**Table of crystals that contain cadmium with density and volume per atom**

This table holds density and volume per atom of 15 crystals that contain cadmium. None of it is measured. I calculated everything with MACE-MPA-0 in MACE. The mean atomic mass column comes straight from the formula.

| crystal | density (g/cm³) | mean atomic mass (u) | volume per atom (Å³) |
|---|---|---|---|
| Li4Cd2GeSnS8 (Pm) | 3.2 | 43.77 | 22.7 |
| MgCdSe2 (I-42d) | 4.3 | 73.66 | 28.6 |
| K2Cd2O3 (P2_1/c) | 4.3 | 50.14 | 19.3 |
| MnCdTe2 (R3m) | 5.0 | 105.64 | 34.9 |
| Zn2CdSe3 (P3m1) | 5.2 | 80.01 | 25.8 |
| Cd4TeSe3 (Cm) | 5.3 | 101.77 | 31.9 |
| ZnAl2Ga2CdO8 (C2/m) | 5.5 | 35.66 | 10.8 |
| MgCdHgTe3 (Imm2) | 5.5 | 120.02 | 36.3 |
| CdCu2SiTe4 (I-42m) | 5.6 | 97.25 | 29.1 |
| Zn5CdO6 (Cm) | 5.7 | 44.61 | 13.1 |
| Cd4PbS5 (C2/m) | 6.2 | 81.71 | 22.0 |
| HfCdSb2 (P3m1) | 7.2 | 133.61 | 31.0 |
| Cd2CuO3 (Immm) | 7.4 | 56.06 | 12.6 |
| Cd3Ni (Cu3Au type) | 8.9 | 98.98 | 18.4 |
| Zn4CdCoAu2 (R-3m) | 11.1 | 103.35 | 15.5 |

A larger volume per atom tends to go with a higher mean atomic mass, though not in every case. MgCdSe2 and Zn4CdCoAu2 go against this. MgCdSe2 has the larger volume per atom (28.6 Å³ against 15.5 Å³), yet its mean atomic mass is lower: 73.66 u against 103.35 u. MgCdHgTe3 has the largest volume per atom in the table, 36.3 Å³. ZnAl2Ga2CdO8 has the smallest, 10.8 Å³. I split the table: 4 crystals contain tellurium, with a mean volume per atom of 33.0 Å³. The rest have a mean of 20.0 Å³.